Using UPET with PET-OMat-S, the density, elastic constant C12 and Young's modulus were calculated for 9 crystals that contain copper, and the results are gathered in the table.

| crystal | structure | density (g/cm³) | C12 (GPa) | Young's modulus (GPa) |
|---|---|---|---|---|
| TiCu2Au | P4/mmm | 10.6 | 138.51 | 97.49 |
| Ni2Cu7 | P-31m | 9.0 | 115.03 | 162.09 |
| CuSbS2 | R-3m | 5.4 | 67.80 | 25.26 |
| La2CuPd | P4/mmm | 7.5 | 48.07 | 34.22 |
| CuPdO2 | R-3m | 7.3 | 111.93 | 109.04 |
| Al2CuRu3 | P-3m1 | 8.7 | 143.43 | 233.07 |
| Co2NiCu4Ir | P4/mmm | 11.0 | 179.27 | 121.74 |
| Cu2Pb | I4/mmm | 10.4 | 74.29 | 36.90 |
| GaCuS2 | P4/mmm | 5.1 | 58.47 | 105.95 |

Looking down the table, the crystals with a higher density mostly show a higher elastic constant C12 as well. Still, there are departures from the trend, such as La2CuPd and CuSbS2. Here La2CuPd has the higher density, at 7.5 g/cm³ against 5.4 g/cm³, while its elastic constant C12 is lower, at 48.07 GPa against 67.80 GPa. At one end of the range sits Co2NiCu4Ir, with an elastic constant C12 of 179.27 GPa. At the other end is La2CuPd, with 48.07 GPa.